# Table of band gap and ionisation energy, films with (0001) faces

Calculation setup: PBE+D3, code GPAW. The table gives band gap and ionisation energy for 9 films with (0001) faces. Geometries come from an earlier relaxation with PBE.

\begin{tabular}{lrrrr}
\hline
crystal & crystal structure & film & band gap (eV) & ionisation energy (eV) \\
\hline
K3P(0001) & P6\_3/mmc & 20.3 Å & 0.242 & 2.11 \\
Ge15Sb2N18(0001) & – & 8 Å, Sb at the surface & 0.718 & 4.92 \\
Ge15As2N18(0001) & – & 8 Å, As at the surface & 0.855 & 5.32 \\
Ge15P2N18(0001) & – & 8 Å, P at the surface & 0.909 & 5.55 \\
Al2O3(0001) & R-3c & 4.4 Å & 3.359 & 5.56 \\
In2O3(0001) & R-3c & 4.9 Å & 1.148 & 5.63 \\
Ge3N4(0001) & – & 8 Å, N at the surface & 0.636 & 5.77 \\
Si3N4(0001) & P6\_3/m & 5.9 Å & 2.238 & 5.93 \\
AlGaO3(0001) & R-3 & 17.9 Å & 3.505 & 6.62 \\
\hline
\end{tabular}

Of all entries, AlGaO3(0001) has the largest band gap, at 3.505 eV. K3P(0001) has the smallest, at 0.242 eV. Crystals with a higher ionisation energy tend to have a larger band gap as well, though not without exceptions. Compare Ge3N4(0001) with Ge15P2N18(0001): ionisation energy 5.77 eV against 5.55 eV, so Ge3N4(0001) has the higher ionisation energy. Its band gap, 0.636 eV, is still smaller than the 0.909 eV of Ge15P2N18(0001). Ge15P2N18(0001) and Al2O3(0001) have nearly the same ionisation energy (5.55 eV and 5.56 eV) but clearly different band gap (0.909 eV and 3.359 eV).